### Results for crystals of space group R-3, mean nearest-neighbour distance and density

For 11 crystals of space group R-3, mean nearest-neighbour distance and density were computed with PET-OMAD-S, using UPET 0.3.1, and are collected below. Mean atomic mass comes from the chemical formula, not from the calculations.

```
crystal,mean nearest-neighbour distance (Å),density (g/cm³),mean atomic mass (u)
ScNbTe3,2.8277,6.591,104.1
NbAl10Mo,2.7206,4.087,38.2
Pd2PtTe6,2.7069,9.070,130.4
ScNbSe3,2.6239,5.766,75.0
ScNbS3,2.4945,4.059,46.8
AlInS3,2.4262,4.067,47.6
LaSn2BiO6,2.1793,7.018,68.1
Li6TeO6,1.9094,3.337,20.4
MoSnH2O6,1.5488,5.885,31.3
MgSnB2O6,1.5228,4.497,26.1
CaZnC2O6,1.4782,3.514,22.5
```

Crystals with a higher mean atomic mass tend to have a larger mean nearest-neighbour distance as well, though not in every case. Not every pair follows the tendency. The mean atomic mass of LaSn2BiO6 is higher than that of NbAl10Mo (68.1 u versus 38.2 u), while its mean nearest-neighbour distance of 2.1793 Å is smaller than the 2.7206 Å of NbAl10Mo. As the varied element moves down its group (ScNbS3 2.4945 Å, ScNbSe3 2.6239 Å, ScNbTe3 2.8277 Å), the mean nearest-neighbour distance grows at each step. At the top of the range sits ScNbTe3, with a mean nearest-neighbour distance of 2.8277 Å. CaZnC2O6 is at the bottom with 1.4782 Å.